# Single layers that contain selenium: work function and maximum atomic spin moment

The table lists work function and maximum atomic spin moment for 13 single layers that contain selenium, calculated with PBEsol in VASP 6.6.1.

```
crystal,work function (eV),max. spin moment of an atom (μB)
Cr3Se4,5.111,3.513
VCr2Te4Se2,4.919,2.411
CrSe2,5.395,2.396
NbCrSe4,5.076,2.371
VPtSe4,5.193,1.235
VSbTe2Se2,5.045,1.215
Hf3VSe7S,5.508,1.139
ZrVSe2S2,5.477,1.023
Zr2V2Se5S3,5.417,0.907
VSnSeS3,5.615,0.694
MoSn3Se8,5.479,0.619
ReW2MoSe8,3.738,0.500
ReW2MoSe4S4,3.841,0.434
```

In this table, maximum atomic spin moment does not follow work function in any clear way. Cr3Se4 has the largest maximum atomic spin moment in the table (3.513 μB), ReW2MoSe4S4 the smallest (0.434 μB). The 4 crystals that contain chromium have a mean maximum atomic spin moment of 2.673 μB, the others one of 0.863 μB.